The table gives the surface energy and work function of 13 films that contain gold, all of which I computed at the r2SCAN level using GPAW.

```
crystal          crystal structure    film  surface energy (J/m²)  work function (eV)
MgGaAu2(10-10)            P6_3/mmc   7.6 Å                  1.223                 4.4
In2Au(110)            antifluorite  11.6 Å                  0.688                 4.3
ScInAu2(110)               Heusler   7.1 Å                  1.034                 4.2
NiAuSn(001)                 I4/mmm  18.8 Å                  0.752                 4.5
GaAu(100)                     Pnma  12.1 Å                  0.948                 4.6
Li2GaAu(110)                 F-43m   8.7 Å                  0.872                 3.9
Cu3AuSn4(10-10)              P-3m1  10.8 Å                  0.802                 4.5
Al5Cu4Au(010)                   Cm   8.2 Å                  1.306                 4.8
CuAu3(111)              Cu3Au type   6.9 Å                  0.955                 5.1
YAuSn(110)            half-Heusler  11.7 Å                  1.362                 3.9
AuW(110)                 CsCl type  18.1 Å                 -0.779                 5.0
BeAu(001)                    P2_13   4.7 Å                  1.014                 4.7
CuAgAu2Sn2(001)               Immm  20.3 Å                  0.743                 4.6
```

I find a mean work function of 4.8 eV for the 4 crystals that contain copper, and of 4.4 eV for all others. I find no clear relation between the surface energy and the work function in this set.